Below are effective hole mass and formation energy of 9 crystals that contain nitrogen. None of the values is measured. They were computed in VASP with r2SCAN+D3(BJ). The mean atomic mass column needs no calculation. The formula alone fixes it.

```
crystal,structure,mean atomic mass (u),hole mass (mₑ),formation energy (eV/atom)
Al2PN,P-6m2,24.7,1.4,0.05
AlB6N7,Fmm2,13.6,1.1,-1.29
GaBPN,P-6m2,31.4,0.3,-0.16
GaB4As2N3,Cm,30.5,0.5,-0.27
B2PN,Cmm2,16.7,0.5,-0.32
AlBAsN,P-6m2,31.7,0.2,-0.31
Al2PN,Pmc2_1,24.7,0.4,-1.02
GaB5N6,P-62m,17.3,1.0,-1.09
GaBAsN,Amm2,42.4,0.3,-0.35
```

- For effective hole mass, Al2PN (P-6m2) leads with 1.4 mₑ. AlBAsN comes last with 0.2 mₑ.
- The effective hole mass and the mean atomic mass tend to move in opposite directions. Crystals with a larger effective hole mass mostly have a lower mean atomic mass.
- Al2PN (P-6m2) goes against this trend. Its effective hole mass is larger than that of B2PN, 1.4 mₑ against 0.5 mₑ. Yet its mean atomic mass is higher, 24.7 u against 16.7 u.

These calculations do not show whether all of these crystals can be made. Some exist only on paper.